# Computed density and Fermi velocity across crystals of space group P4/mmm

This table summarizes density and Fermi velocity of 8 crystals of space group P4/mmm, as computed at the PBE level with CP2K. No calculation enters the mean atomic mass, which is fixed by the formula.

```
crystal  density (g/cm³)  mean Fermi velocity (×10⁵ m/s)  mean atomic mass (u)
TiTa               10.61                            3.46                   114
CuMo                9.42                            5.63                    80
NiCu                8.89                            2.79                    61
ZrTaAl2             7.51                            5.43                    82
ScNbC2              5.78                            4.69                    40
TiNbSiC             5.49                            4.84                    45
MgNiH2              4.00                            7.66                    21
NaCaO2              2.80                            0.97                    24
```

- Densities range from 2.80 g/cm³ for NaCaO2 to 10.61 g/cm³ for TiTa.
- Where the density is higher, the mean atomic mass is usually higher too.
- This does not hold for CuMo and ZrTaAl2: CuMo has the higher density (9.42 g/cm³ against 7.51 g/cm³), but its mean atomic mass is lower (80 u against 82 u).
- The lower density of ZrTaAl2 compared with CuMo, despite heavier atoms, follows from the room its atoms occupy: the volume per atom is 18.020 Å³ against 14.063 Å³. Density is mean atomic mass divided by volume per atom.